## Density, minimum optical phonon frequency and mean nearest-neighbour distance of crystals of space group I-42m

Below are 12 crystals of space group I-42m with their density, minimum optical phonon frequency and mean nearest-neighbour distance, all computed at the MACE-MPA-0 level using MACE.

| crystal | density (g/cm³) | min. optical phonon at Γ (cm⁻¹) | mean nearest-neighbour distance (Å) |
|---|---|---|---|
| Zn2AlAgTe4 | 5.2 | 38 | 2.69 |
| Al4As3P | 3.3 | 111 | 2.42 |
| MgAu2GeS4 | 5.7 | −30 | 2.36 |
| KLi2PS4 | 2.0 | 77 | 2.32 |
| SrHf2PbO6 | 8.8 | −79 | 2.20 |
| RbYSn2O6 | 6.2 | −167 | 2.19 |
| SrNb2PbO6 | 7.0 | −44 | 2.19 |
| NaLaHf2O6 | 7.6 | −125 | 2.18 |
| BaZrAl2O6 | 5.6 | −241 | 2.04 |
| BaHfAl2O6 | 7.0 | −218 | 2.04 |
| HfAl2PbO6 | 8.3 | −212 | 2.02 |
| LuScAl2O6 | 6.3 | −263 | 1.94 |

Looking across the table, mean nearest-neighbour distance and minimum optical phonon frequency mostly move together, a larger mean nearest-neighbour distance usually meaning a higher minimum optical phonon frequency. Compare BaZrAl2O6 and HfAl2PbO6: BaZrAl2O6 has the larger mean nearest-neighbour distance, 2.04 Å against 2.02 Å, yet its minimum optical phonon frequency of −241 cm⁻¹ is lower than the −212 cm⁻¹ found for HfAl2PbO6.

Mean minimum optical phonon frequency: −169 cm⁻¹ for the 8 crystals that contain oxygen, 49 cm⁻¹ for the others. In this set, the minimum optical phonon frequency is highest for Al4As3P (111 cm⁻¹) and lowest for LuScAl2O6 (−263 cm⁻¹).

Negative entries in the phonon table stand for imaginary frequencies, so the structure is not stable in this form.